### Calculated band gaps for crystals that contain oxygen

We calculated the band gaps of 10 crystals that contain oxygen with r2SCAN. The runs were done in VASP. The table below collects the results. Structural relaxation preceded these calculations and used PBE. The mean atomic mass column requires no calculation. The formula alone determines it.

```
crystal	structure	band gap (eV)	mean atomic mass (u)
TiMnO4	Cmmm	0.534	27.8
NbV3O8	P2/m	0.000	31.1
ScGa3O6	Cm	3.115	35.0
LiTi4TlO8	F-43m	0.000	37.9
BaCaTiNbO6	P4mm	0.000	41.4
SiSn3O8	P3m1	2.325	42.7
LaLuAl2O6	Imm2	5.046	46.4
ZnSnO3	R-3	1.858	46.4
Zr2HfNbO8	P-4m2	0.000	48.5
HfTaO4	R-3m	0.000	70.6
```

We find no clear trend between the band gap and the mean atomic mass. We separate the 3 crystals that contain niobium from the rest. Their mean band gap is 0.000 eV, against 1.840 eV for the others.